# Calculated densities of crystals that contain aluminium

The table below lists the densities of 9 crystals that contain aluminium, as calculated with GFN1-xTB in tblite. The mean atomic mass is not a calculated result. It follows directly from the chemical formula.

| crystal | density (g/cm³) | mean atomic mass (u) |
|---|---|---|
| Al3AsP2 (C222_1) | 2.81 | 36.30 |
| Al2In3As4N (R3m) | 5.29 | 71.21 |
| Al2Ga2BiAs3 (Pm) | 4.93 | 78.39 |
| Al3GaIn2P6 (Cm) | 3.41 | 47.18 |
| Al5Ga2InAs6P2 (Pm) | 4.17 | 56.29 |
| Al3In2As3P2 (Imm2) | 4.27 | 59.73 |
| Al8BiAs7 (Pmm2) | 4.20 | 59.33 |
| Al3Ga4InAs8 (R3m) | 4.81 | 67.13 |
| Al5Ga2InAs6N2 (Pm) | 4.66 | 54.17 |

Looking at the density column, Al2In3As4N stands at the top with 5.29 g/cm³, whereas Al3AsP2, at 2.81 g/cm³, has the lowest density of the table. In general, a higher density goes along with a higher mean atomic mass in these crystals, with some exceptions. Not every pair fits the tendency. The density of Al5Ga2InAs6N2 (4.66 g/cm³) is higher than that of Al8BiAs7 (4.20 g/cm³), but the mean atomic mass of Al5Ga2InAs6N2, 54.17 u, is lower than the 59.33 u found for Al8BiAs7. That Al8BiAs7 is less dense than Al5Ga2InAs6N2 while having the heavier atoms is explained entirely by the space per atom. In Al8BiAs7 it is 23.469 Å³, in Al5Ga2InAs6N2 it is 19.306 Å³, and density is the mean atomic mass over the volume per atom. Averaged over the 4 crystals that contain phosphorus, the density is 3.67 g/cm³. For the rest of the table the mean is 4.78 g/cm³.